Calculations with rigid-ion Morse in LAMMPS 22 Jul 2025 were carried out for 12 crystals of space group Cm, and the resulting mean nearest-neighbour distance and maximum zone-centre phonon frequency without LO shift are collected in the table.

```
crystal     mean nearest-neighbour distance (Å)  max. phonon at Γ, no LO shift (cm⁻¹)
Al2SiGeO7                                  1.68                                1054.2
Sc2TiSiO7                                  1.75                                1001.3
ZnSiO3                                     1.75                                 961.0
Mg2TiSiO6                                  1.76                                 881.3
MgZnAl4O8                                  1.87                                 864.6
MgZnSn2O6                                  1.99                                 762.5
Ba3Al2SnO8                                 2.06                                 746.8
MgZn5O6                                    1.96                                 667.8
MnZn5O6                                    1.97                                 658.0
Mg2Zn3O5                                   1.97                                 656.0
MgZn4O5                                    1.96                                 652.2
MgCo3O4                                    1.98                                 608.4
```

- A larger mean nearest-neighbour distance mostly goes together with a lower maximum zone-centre phonon frequency without LO shift in this table.
- An exception is found for MgZnSn2O6 and MgZn4O5: MgZnSn2O6 has the larger mean nearest-neighbour distance of the two (1.99 Å against 1.96 Å), yet its maximum zone-centre phonon frequency without LO shift is higher (762.5 cm⁻¹ against 652.2 cm⁻¹).
- The same is seen when Ba3Al2SnO8 is compared with Mg2Zn3O5. Although the mean nearest-neighbour distance of Ba3Al2SnO8 is larger (2.06 Å vs. 1.97 Å), the maximum zone-centre phonon frequency without LO shift of Ba3Al2SnO8 is higher, at 746.8 cm⁻¹ compared with 656.0 cm⁻¹ for Mg2Zn3O5.